## Volume per atom, net spin moment per atom and formation energy of crystals that contain selenium: calculated values

The following table presents the volume per atom, net spin moment per atom and formation energy of 6 crystals that contain selenium, as calculated with PBE+D3(BJ) using GPAW 26.7.0.

| crystal | structure | volume per atom (Å³) | net moment per atom (μB) | formation energy (eV/atom) |
|---|---|---|---|---|
| VBiSe4 | P-6m2 | 23.1 | 0.2 | -0.24 |
| VSbSe4 | P2/m | 22.5 | 0.1 | -0.40 |
| VTeSe | P3m1 | 21.4 | 0.3 | -0.50 |
| VSn2Se3S3 | P3m1 | 21.9 | 0.1 | -0.52 |
| VMoSe4 | P2_1/m | 19.8 | 0.1 | -0.62 |
| TiVSe3S | Pm | 19.0 | 0.2 | -0.96 |

The table shows a tendency for the volume per atom to increase along with the formation energy, such that crystals with a higher formation energy mostly have a larger volume per atom. VTeSe and VSn2Se3S3 do not follow the tendency. The formation energy is -0.50 eV/atom for VTeSe and -0.52 eV/atom for VSn2Se3S3, so higher for VTeSe, while the volume per atom of VTeSe (21.4 Å³) is smaller than that of VSn2Se3S3 (21.9 Å³). Of all the entries, VBiSe4 shows the largest volume per atom (23.1 Å³), while TiVSe3S shows the smallest volume per atom (19.0 Å³).